We calculated the density and effective electron mass of 11 crystals that contain antimony with PBE, using SIESTA 5.4.2, and the results are collected in the following table.

\begin{tabular}{lrrr}
\hline
crystal & structure & density (g/cm³) & electron mass (mₑ) \\
\hline
LaSbO4 & Cmc2\_1 & 6.2 & 0.486 \\
Ba2TaSbO6 & R-3 & 7.0 & 0.443 \\
MgSiSb2 & Pna2\_1 & 3.9 & 0.081 \\
Al6BiSbAs4 & C222 & 4.1 & 0.077 \\
Al3SbAs2 & P3m1 & 3.8 & 0.106 \\
K3SbS4 & R3c & 2.5 & 0.779 \\
ScPtSb & half-Heusler & 9.1 & 1.143 \\
Al4InSb2P3 & Cm & 3.6 & 0.406 \\
BaIn2SbP & P6\_3mc & 5.2 & 0.281 \\
LaCd2SbO6 & R-3 & 6.5 & 0.315 \\
Ca2Li2SbAs & P4mm & 2.7 & 0.550 \\
\hline
\end{tabular}

Of all entries, ScPtSb shows the highest density, 9.1 g/cm³, and K3SbS4 the lowest, 2.5 g/cm³. In the present data, the density gives no reliable indication of the effective electron mass. For the 3 crystals that contain oxygen, the mean density amounts to 6.6 g/cm³. The remaining crystals average 4.4 g/cm³.

These results do not imply that all of the crystals can be prepared. Calculations of this kind are silent on that question, and some of the structures are hypothetical.